Below, the defect formation energy and gap between filled and empty levels are listed for 9 point defects in crystals that contain niobium. These values were obtained from calculations with PBEsol in SIESTA 5.4.2.

| crystal | crystal structure | defect | defect formation energy (eV) | gap between filled and empty levels (eV) |
|---|---|---|---|---|
| Li2NbBiO6 | R3 | Li-on-Nb antisite, cell of 40 atoms | 11.00 | 0.00 |
| Y2TaNbO8 | P2 | Y vacancy (site 2 of 2), cell of 23 atoms | 13.87 | 0.00 |
| NbO2 | I4_1/a | Nb vacancy, cell of 23 atoms | 3.18 | 0.00 |
| NaLiTaNbO6 | R3 | Ta vacancy, cell of 39 atoms | 17.26 | 0.00 |
| ScNbO4 | P2/c | Sc interstitial, cell of 25 atoms | −0.21 | 0.16 |
| TaNbO5 | Pmm2 | Nb-on-Ta antisite, cell of 28 atoms | 0.70 | 1.75 |
| NbPO5 | P4/nmm | O interstitial, cell of 29 atoms | 1.27 | 1.86 |
| MgTaNbO6 | P-42_1m | Nb-on-Ta antisite, cell of 36 atoms | 0.80 | 2.27 |
| Li2TaNbO6 | R3 | Nb-on-Ta antisite, cell of 40 atoms | 0.77 | 3.42 |

Where the gap between filled and empty levels is larger, the defect formation energy is mostly lower. This does not hold for the Nb-on-Ta antisite in MgTaNbO6 and the Sc interstitial in ScNbO4. The gap between filled and empty levels of the Nb-on-Ta antisite in MgTaNbO6 is larger (2.27 eV against 0.16 eV), but its defect formation energy is higher, at 0.80 eV against −0.21 eV.

All defects are neutral, and the energies given are for atoms exchanged with the pure elements.